# Table of ionisation energy, electron affinity and minimum direct gap for films with (001) faces

I used CP2K 2026.2 with LDA to calculate the ionisation energy, electron affinity and minimum direct gap for 14 films with (001) faces. The table gives the values I obtained. Before these calculations, I had relaxed the crystal structures with PBE.

| crystal | crystal structure | film | ionisation energy (eV) | electron affinity (eV) | minimum direct gap (eV) |
|---|---|---|---|---|---|
| Si(001) | Ia-3 | 10.0 Å, H-capped | 4.2 | 3.829 | 0.40 |
| Sc2AlN3(001) | Immm | 18.5 Å | 3.7 | 3.101 | 0.67 |
| Si2Ge(001) | C2/m | 13.5 Å, H-capped | 4.3 | 3.553 | 0.72 |
| KSbSe2(001) | P2/c | 18.8 Å | 5.1 | 4.126 | 0.98 |
| Sc4InN5(001) | I4/m | 4.5 Å | 4.3 | 2.942 | 1.39 |
| TiO2(001) | I4_1/amd | 9.7 Å | 6.5 | 5.179 | 1.69 |
| AgCl(001) | rock salt | 11.2 Å | 6.0 | 5.211 | 1.93 |
| Ge(001) | P4_32_12 | 5.3 Å, H-capped | 4.9 | 3.075 | 1.96 |
| MgGeO3(001) | C2/m | 5.9 Å | 7.0 | 4.913 | 2.25 |
| MgZnO2(001) | I4_1/amd | 8.6 Å | 5.0 | 3.805 | 2.54 |
| MgTi2O5(001) | Cmcm | 5.1 Å | 6.3 | 3.720 | 2.96 |
| MgTiO3(001) | C2/m | 5.9 Å | 7.0 | 3.628 | 3.45 |
| ScAlO3(001) | C2/m | 19.2 Å | 6.5 | 2.788 | 3.85 |
| La2SO6(001) | C2/c | 12.1 Å | 5.1 | 1.093 | 4.26 |

In general I found that a larger minimum direct gap goes together with a higher ionisation energy, but not in every case. An example that breaks the pattern is La2SO6(001) compared with MgGeO3(001). Its minimum direct gap (4.26 eV) is larger than that of MgGeO3(001) (2.25 eV), and still its ionisation energy (5.1 eV) is lower than the 7.0 eV of MgGeO3(001). The 7 crystals that contain oxygen have a mean minimum direct gap of 3.00 eV, while the others have a mean of 1.15 eV. I found the largest minimum direct gap for La2SO6(001), at 4.26 eV, while the smallest belongs to Si(001), at 0.40 eV.